Computed effective electron mass, effective hole mass and volume per atom for crystals of space group C222_1

Below are 15 crystals of space group C222_1 with their effective electron mass, effective hole mass and volume per atom, each calculated with PBE using VASP 6.6.1.

```
crystal      electron mass (mₑ)  hole mass (mₑ)  volume per atom (Å³)
AlGaBAs3                   0.31            0.19                19.935
GaIn2P3                    0.06            0.18                24.438
SnSiO4                     0.58            4.09                17.447
Li2GaInO4                  0.38            1.40                12.767
AlGaBP3                    0.34            0.32                17.314
Zn5Te2SeS2                 0.10            0.25                24.366
AlGa2AsPN                  0.10            0.66                17.676
Al3SbAs2                   0.11            0.20                25.620
Ti3Pt3SiGe2                0.56            0.68                17.617
AlGaBSb3                   0.06            0.11                25.648
Zn2CdTe3                   0.07            0.16                31.611
Li2AlGaO4                  0.45            2.80                11.162
AlGa2In2N5                 0.10            0.27                13.114
AlGa2As3                   0.04            0.11                23.682
BaTiO3                     0.84            1.72                13.805
```

Along AlGaBP3 0.32 mₑ, AlGaBAs3 0.19 mₑ, AlGaBSb3 0.11 mₑ, where one element moves down its group and the rest stays the same, the effective hole mass goes down at every step. If you sort the crystals by effective hole mass, the effective electron mass mostly increases along with it, though a few crystals break the pattern. One exception is AlGa2AsPN, with an effective hole mass of 0.66 mₑ and an effective electron mass of 0.10 mₑ, compared with AlGaBAs3, with an effective hole mass of 0.19 mₑ and an effective electron mass of 0.31 mₑ. Its effective hole mass is larger, but its effective electron mass is smaller. Comparing AlGa2In2N5 with Al3SbAs2 gives a further exception. The effective hole mass is larger for AlGa2In2N5 (0.27 mₑ against 0.20 mₑ), but the effective electron mass of AlGa2In2N5 is smaller (0.10 mₑ against 0.11 mₑ). Averaged over the 4 crystals that contain oxygen, the effective hole mass is 2.50 mₑ. For the rest of the table it is 0.28 mₑ.